# Table of longitudinal speed of sound, density, transverse speed of sound and shear modulus for crystals of space group Cm that contain sulfur

We calculated the longitudinal speed of sound, density, transverse speed of sound and shear modulus of 9 crystals of space group Cm that contain sulfur with MACE-MPA-0, using MACE, and the results are given below.

```
crystal        longitudinal speed of sound (km/s)  density (g/cm³)  transverse speed of sound (km/s)  shear modulus (GPa)
AlGaIn6Te7S                                  2.49             5.38                             1.435                   11
Zr2Hf2SeS7                                   3.77             4.83                             2.214                   24
MgHgS2                                       3.95             4.78                             1.890                   17
Zn4Hg4Se3S5                                  3.58             6.12                             1.778                   19
Hf5Se3S                                      3.71            10.08                             2.032                   42
Si2Ge2SN4O                                   7.70             3.74                             4.486                   75
ZnPb3Se2S2                                   2.07             5.72                             0.937                    5
Cs2Y2Hg2Se3S3                                2.79             5.15                             1.546                   12
MgCd4Te4S                                    3.29             4.97                             1.615                   13
```

For transverse speed of sound, the extremes were Si2Ge2SN4O at 4.486 km/s and ZnPb3Se2S2 at 0.937 km/s. On the whole, the transverse speed of sound rose with the shear modulus, though not in every case. Zn4Hg4Se3S5 and MgHgS2 went against this. Zn4Hg4Se3S5 had the higher shear modulus, 19 GPa against 17 GPa, but its transverse speed of sound, 1.778 km/s, was lower than the 1.890 km/s of MgHgS2. Whether all of these crystals can be made was not settled by the calculations, and some are known only on paper.